The table below lists the mean nearest-neighbour distance and basal-plane lattice thermal conductivity at 300 K of 9 crystals that contain aluminium, calculated with PET-OMAD-S in UPET 0.3.1. The mean atomic mass is determined by the formula and does not depend on the calculations.

```
crystal      structure  mean nearest-neighbour distance (Å)  mean atomic mass (u)  basal-plane lattice thermal conductivity at 300 K (W/(m K))
Al2GaN3          I-4m2                                1.904                 27.62                                                          129
AlIn2N3          I-4m2                                2.038                 49.77                                                           80
AlGa3InN5          R3m                                1.945                 42.10                                                           76
AlGa2AsP2        I-4m2                                2.381                 50.55                                                           28
Al2GaN3         P4/nmm                                2.022                 27.62                                                           21
Sc3AlN4           R-3m                                2.173                 27.23                                                           21
YAlN2             P3m1                                1.999                 35.98                                                           19
Al2InSb3         I-4m2                                2.694                 89.01                                                           14
Al2Ga4Sb3P3       P3m1                                2.453                 65.92                                                           14
```

- The mean nearest-neighbour distance hardly distinguishes AlIn2N3 from Al2GaN3 (P4/nmm), with 2.038 Å against 2.022 Å. The basal-plane lattice thermal conductivity at 300 K, by contrast, is 80 W/(m K) for AlIn2N3 and 21 W/(m K) for Al2GaN3 (P4/nmm).
- The mean nearest-neighbour distance and the basal-plane lattice thermal conductivity at 300 K broadly move in opposite directions. A crystal with a larger mean nearest-neighbour distance will usually have a lower basal-plane lattice thermal conductivity at 300 K, though not always.
- Compare AlGa2AsP2 with YAlN2: AlGa2AsP2 has the larger mean nearest-neighbour distance (2.381 Å against 1.999 Å) but the higher basal-plane lattice thermal conductivity at 300 K (28 W/(m K) against 19 W/(m K)).
- Averaged over the 6 crystals that contain nitrogen, the basal-plane lattice thermal conductivity at 300 K is 58 W/(m K). The remaining crystals average 19 W/(m K).